Using VASP, the density of states near the Fermi level and Fermi velocity of the 11 crystals of space group R-3m collected in this table were computed with r2SCAN. All crystal structures were relaxed beforehand with PBE. Unlike the other columns, the mean atomic mass comes from the formula alone, not from the calculations.

| crystal | mean atomic mass (u) | DOS within 0.2 eV of the Fermi level (states/eV per atom) | mean Fermi velocity (×10⁵ m/s) |
|---|---|---|---|
| Ag | 107.87 | 0.3 | 14.0 |
| CrNi3 | 57.02 | 1.3 | 2.8 |
| TiTaC2 | 63.21 | 0.3 | 7.1 |
| Ti2CN | 30.44 | 0.3 | 6.1 |
| TiTa | 114.41 | 1.4 | 4.2 |
| MgZn | 44.84 | 0.4 | 12.0 |
| YZrS2 | 61.06 | 0.5 | 7.5 |
| Zr2CN | 52.12 | 0.2 | 8.5 |
| Hf2CN | 95.75 | 0.2 | 9.3 |
| TaWGe2 | 127.51 | 0.8 | 4.0 |
| Cu3Rh | 73.39 | 0.7 | 4.3 |

Moving to entries with a higher density of states near the Fermi level, one usually finds that the Fermi velocity is lower. An exception is Ag: its density of states near the Fermi level (0.3 states/eV per atom) is higher than that of Zr2CN (0.2 states/eV per atom), yet its Fermi velocity, 14.0 ×10⁵ m/s, is higher than that of Zr2CN (8.5 ×10⁵ m/s). The series Ti2CN 6.1 ×10⁵ m/s, Zr2CN 8.5 ×10⁵ m/s, Hf2CN 9.3 ×10⁵ m/s shows a steady rise of the Fermi velocity as one element is exchanged for those below it in its group.